We use UPET with PET-MAD-S 1.6 to calculate the mean nearest-neighbour distance and surface energy of 13 films that contain fluorine. The table shows the results.

| crystal | crystal structure | film | mean nearest-neighbour distance (Å) | surface energy (J/m²) |
|---|---|---|---|---|
| Cs4RbF5(010) | C2/m | 6.4 Å | 2.86 | 0.351 |
| CsF(110) | rock salt | 4.3 Å | 2.77 | 0.258 |
| SrF2(110) | fluorite | 8.2 Å | 2.43 | 0.651 |
| Ag2F(11-20) | CdI2 type | 5.9 Å | 2.42 | 0.776 |
| BaSrF4(100) | Pmn2_1 | 6.0 Å | 2.41 | 0.643 |
| PbF2(111) | fluorite | 6.9 Å | 2.40 | 0.256 |
| CaF2(001) | Pnma | 13.9 Å | 2.28 | 0.672 |
| Rb2AgPdF6(100) | I4/mmm | 12.2 Å | 2.21 | 0.455 |
| LuF3(11-20) | P-3m1 | 7.7 Å | 2.13 | 0.565 |
| CaZnF4(010) | Cmmm | 3.5 Å | 2.09 | 0.774 |
| MgF2(001) | rutile | 6.2 Å | 1.89 | 1.100 |
| GaInF6(11-20) | R-3 | 12.9 Å | 1.89 | 0.836 |
| Al4N3F3(100) | C2 | 16.4 Å | 1.84 | 1.939 |

Crystals with a larger mean nearest-neighbour distance tend to have a lower surface energy. The trend breaks for Ag2F(11-20) and LuF3(11-20). Although the mean nearest-neighbour distance of Ag2F(11-20) is larger (2.42 Å, compared with 2.13 Å for LuF3(11-20)), the surface energy of Ag2F(11-20) is higher (0.776 J/m², compared with 0.565 J/m²). Of all the crystals here, Cs4RbF5(010) shows the largest mean nearest-neighbour distance, at 2.86 Å, while Al4N3F3(100) shows the smallest mean nearest-neighbour distance, at 1.84 Å.